**Crystals of space group P4_2/mnm and their computed elastic constant C13 and transverse speed of sound**

The values of elastic constant C13 and transverse speed of sound below were calculated, not measured. They cover 9 crystals of space group P4_2/mnm and were obtained with PBE in the unnamed plane-wave code.

```
crystal  C13 (GPa)  transverse speed of sound (km/s)
GeO2        151.57                              4.55
Al2MoO6     126.17                              5.16
NbO2        165.87                              4.14
Li2TiF6      23.65                              3.07
TiO2        148.34                              5.14
Ga2MoO6     128.80                              3.95
Li2MnF6      24.10                              2.96
SnO2        127.96                              3.56
In2MoO6     114.82                              3.30
```

Where the transverse speed of sound is higher, the elastic constant C13 is usually higher too. The tendency does not hold for Al2MoO6 and NbO2. Al2MoO6 has a higher transverse speed of sound (5.16 km/s vs. 4.14 km/s). Its elastic constant C13 is nonetheless lower (126.17 GPa vs. 165.87 GPa). The elastic constant C13 in Al2MoO6 126.17 GPa, Ga2MoO6 128.80 GPa, In2MoO6 114.82 GPa is not monotonic. Yet only one element changes, down its group.